### Elastic constant C12, elastic constant C33 and mean nearest-neighbour distance of crystals that contain aluminium

The table lists the elastic constant C12, elastic constant C33 and mean nearest-neighbour distance of 12 crystals that contain aluminium. All values were calculated with MEAM in LAMMPS 22 Jul 2025.

\begin{tabular}{lrrr}
\hline
crystal & C12 (GPa) & C33 (GPa) & mean nearest-neighbour distance (Å) \\
\hline
MgAl (R-3m) & 32.32 & 89.40 & 3.0078 \\
MgAl7 (R-3m) & 50.69 & 114.68 & 2.8551 \\
AlNi (R-3m) & 75.18 & 217.82 & 2.5318 \\
Al5CoNi4 (P4/mmm) & 81.01 & 208.73 & 2.4794 \\
Al3Co (P4/mmm) & 92.13 & 137.57 & 2.5841 \\
Al4Co (R-3m) & 93.20 & 125.63 & 2.5843 \\
Al5Co4Ni (P4/m) & 94.26 & 233.49 & 2.4704 \\
Al3Co (P-6m2) & 109.42 & 132.36 & 2.5652 \\
AlPd8 (I4/mmm) & 123.89 & 228.87 & 2.6691 \\
TiAl2Ni3 (P-3m1) & 125.36 & 315.56 & 2.4735 \\
Al3Fe4 (I4/mmm) & 155.08 & 172.15 & 2.4787 \\
AlN (wurtzite) & 202.72 & 358.45 & 1.8930 \\
\hline
\end{tabular}

Of all entries, the mean nearest-neighbour distance of MgAl is largest (3.0078 Å). That of AlN is smallest (1.8930 Å). Crystals with a larger mean nearest-neighbour distance mostly have a lower elastic constant C33. This is a tendency, not a strict rule. Against this tendency, the elastic constant C33 of AlPd8 (228.87 GPa) is higher than that of Al3Co (P-6m2) (132.36 GPa), although AlPd8 has a larger mean nearest-neighbour distance (2.6691 Å against 2.5652 Å). A close pair in mean nearest-neighbour distance is formed by TiAl2Ni3 and Al3Fe4, with 2.4735 Å and 2.4787 Å. In elastic constant C33 they are clearly apart: 315.56 GPa and 172.15 GPa.